I ran SevenNet-l3i5 calculations in SevenNet 0.13.0 for 20 crystals of space group R-3m and collected their formation energies in the table below. Mean atomic mass is taken from the formula and is not an output of the runs.

<table>
<tr><th>crystal</th><th>mean atomic mass (u)</th><th>formation energy (eV/atom)</th></tr>
<tr><td>AuPd</td><td>151.7</td><td>-0.07</td></tr>
<tr><td>Pb2SeS</td><td>131.4</td><td>-0.55</td></tr>
<tr><td>FePt</td><td>125.5</td><td>0.14</td></tr>
<tr><td>SnPbSe2</td><td>121.0</td><td>-0.50</td></tr>
<tr><td>LiHg3O2</td><td>106.8</td><td>-0.34</td></tr>
<tr><td>TaWC2</td><td>97.2</td><td>-0.21</td></tr>
<tr><td>SrHfP2</td><td>82.0</td><td>-1.16</td></tr>
<tr><td>Ni3Cu3Sn2</td><td>75.5</td><td>-0.08</td></tr>
<tr><td>Hf2Ga2InN5</td><td>68.1</td><td>-0.67</td></tr>
<tr><td>Ge2SeS</td><td>64.1</td><td>-0.19</td></tr>
<tr><td>MgGa3Ni4</td><td>58.5</td><td>-0.37</td></tr>
<tr><td>NbCrN2</td><td>43.2</td><td>-0.52</td></tr>
<tr><td>Co2Ni3Si10</td><td>38.3</td><td>-0.43</td></tr>
<tr><td>LiCu3O2</td><td>38.3</td><td>-0.75</td></tr>
<tr><td>SnSiO4</td><td>35.1</td><td>-1.99</td></tr>
<tr><td>TiMo2B6</td><td>33.8</td><td>-0.60</td></tr>
<tr><td>Ti5Al2C3</td><td>32.9</td><td>-0.81</td></tr>
<tr><td>ScAlN2</td><td>25.0</td><td>-1.52</td></tr>
<tr><td>Li3AgH4F8</td><td>17.8</td><td>-2.06</td></tr>
<tr><td>Li2HCl</td><td>12.6</td><td>-1.03</td></tr>
</table>

On the whole, the mean atomic mass is higher where the formation energy is higher. An exception is Ge2SeS: its formation energy is higher than that of Pb2SeS (-0.19 eV/atom against -0.55 eV/atom), yet its mean atomic mass is lower (64.1 u against 131.4 u). I see the same break in the pattern for Co2Ni3Si10 compared with SrHfP2. Co2Ni3Si10 has a higher formation energy, -0.43 eV/atom to -1.16 eV/atom, while its mean atomic mass (38.3 u) is lower than that of SrHfP2 (82.0 u).